For 19 point defects in crystals that contain tungsten, density of states near the Fermi level, distance to the site's neighbours and change in volume per atom were computed using r2SCAN in the unnamed code, and the results are collected below.

```
crystal   crystal structure                      defect  DOS within 0.4 eV of the Fermi level (states/eV per atom)  mean distance to neighbours (Å)  change in volume (%)
Ta3WMo2                Amm2                    12.5% Ag                                                       0.73                           2.9786                   0.4
W                     Pm-3n                    6.25% Ti                                                       0.49                           2.9340                  -0.1
TiAl4W                 Amm2                      25% Hf                                                       0.50                           2.8577                   1.5
Al10WMo                P312  In-doped, cell of 48 atoms                                                       0.18                           2.8449                   1.1
WMo2                   C2/m                    4.17% Pb                                                       0.50                           2.8257                   1.2
TiW7                   Cmmm                    14.3% Ta                                                       0.64                           2.7826                   1.4
TaW3Si8              I4/mmm  Bi-doped, cell of 24 atoms                                                       0.20                           2.7644                   4.1
Ta4Ru3W              I4/mmm  Nb-doped, cell of 32 atoms                                                       0.81                           2.7614                   0.0
W3Mo2                I4/mmm  Ta-doped, cell of 25 atoms                                                       0.44                           2.7575                   0.5
ReW6                   C2/m                     4.17% V                                                       0.55                           2.7053                  -0.6
W3Si5Ge                Fmm2  As-doped, cell of 27 atoms                                                       0.15                           2.6661                   0.9
WB                 I4_1/amd                    12.5% Ta                                                       0.30                           2.3700                   0.9
WN                  WC type  Cd-doped, cell of 36 atoms                                                       0.37                           2.3447                   2.0
TaNb2WO8               Cmm2                    12.5% Sb                                                       0.33                           2.2704                   1.5
WMo3N4                 P3m1                     4.17% O                                                       0.40                           2.2504                   0.2
TaWC                   P3m1   B-doped, cell of 27 atoms                                                       0.33                           2.1814                   0.4
W3Mo2N5                  Cm  Ta-doped, cell of 30 atoms                                                       0.49                           2.1770                   0.3
IrWO4                I4_1md                      25% Sb                                                       0.45                           2.1548                   3.3
W2MoN3                 P3m1                      25% Zr                                                       0.62                           2.0966                   5.0
```

The density of states near the Fermi level ranges from 0.15 states/eV per atom for As-doped W3Si5Ge to 0.81 states/eV per atom for Nb-doped Ta4Ru3W. No clear relation between change in volume per atom and density of states near the Fermi level shows up in this table.